The table contains 12 crystals that contain copper. For each crystal it shows the maximum zone-centre phonon frequency without LO shift, volume per atom and Young's modulus, calculated with EAM in LAMMPS 22 Jul 2025.

| crystal | max. phonon at Γ, no LO shift (cm⁻¹) | volume per atom (Å³) | Young's modulus (GPa) |
|---|---|---|---|
| Co6Ni5Cu (P3m1) | 314.35 | 11.133 | 182.9 |
| Co7Cu (P4/mmm) | 313.35 | 11.242 | 162.5 |
| Co5NiCu2 (P4/mmm) | 310.59 | 11.272 | 171.5 |
| Co2Cu (CdI2 type) | 267.17 | 11.358 | 160.8 |
| CoNiCu2 (P4mm) | 301.17 | 11.439 | 166.3 |
| CoNi2Cu6Pt3 (Pmm2) | 285.65 | 11.711 | 154.3 |
| Co2Cu2Pt (R3m) | 282.14 | 12.089 | 135.8 |
| CoCu2Ag (R3m) | 259.58 | 13.288 | 90.5 |
| TiCu6W (Pmm2) | 287.42 | 13.293 | 99.5 |
| CuPd3 (Pmmm) | 224.54 | 14.130 | 133.8 |
| CuAgPd2 (C2/m) | 213.43 | 14.673 | 112.8 |
| TiAl2Cu (R3m) | 292.28 | 15.923 | 82.9 |

The volume per atom is largest for TiAl2Cu, at 15.923 Å³, and smallest for Co6Ni5Cu, at 11.133 Å³. The Young's modulus and the volume per atom tend to move in opposite directions: a higher Young's modulus usually goes with a smaller volume per atom. The tendency does not hold for CuPd3 and CoCu2Ag. For CuPd3, the Young's modulus is 133.8 GPa and the volume per atom is 14.130 Å³. For CoCu2Ag, they are 90.5 GPa and 13.288 Å³. So CuPd3 has the higher Young's modulus but the larger volume per atom. Averaged over the 8 crystals that contain cobalt, the volume per atom is 11.691 Å³. Averaged over the rest, it is 14.505 Å³.